## Band gaps of crystals that contain gallium, calculated values

For this sheet I ran HSE03 calculations in VASP on 10 crystals that contain gallium. The table gives the resulting band gaps. Before these calculations, I relaxed the crystal structures with PBEsol. The mean atomic mass is not a result of my calculations. It follows directly from the formula.

| crystal | mean atomic mass (u) | band gap (eV) |
|---|---|---|
| ScAlGa2N4 (P-4m2) | 33.43 | 3.303 |
| ScGaN2 (R-3m) | 35.67 | 2.409 |
| GaAlAs2 (F-43m) | 61.64 | 1.562 |
| Y2ScGaN4 (P2/m) | 43.56 | 1.334 |
| AlGa2InAs4 (P-4m2) | 72.62 | 1.141 |
| GaBP2 (P-4m2) | 35.62 | 0.840 |
| GaInAs2 (I-42d) | 83.60 | 0.689 |
| Rb2GaAuCl6 (Fm-3m) | 65.03 | 0.209 |
| Al3GaTe4 (I-42m) | 82.63 | 0.000 |
| GaMo4Se8 (F-43m) | 83.48 | 0.000 |

For ScGaN2 the mean atomic mass is 35.67 u, for GaBP2 it is 35.62 u, nearly the same value. The band gap, in contrast, is 2.409 eV for ScGaN2 and 0.840 eV for GaBP2. The mean atomic mass and the band gap tend to move in opposite directions: where the mean atomic mass is higher, the band gap is mostly smaller.

I note an exception in GaAlAs2 and GaBP2: GaAlAs2 has the higher mean atomic mass (61.64 u, against 35.62 u for GaBP2), while its band gap of 1.562 eV is larger than the 0.840 eV of GaBP2. Of the crystals in the table, 3 contain scandium. Their mean band gap is 2.349 eV, against 0.634 eV for the remaining ones.

I cannot tell from these calculations whether every crystal here can actually be made. Some of them are known only on paper.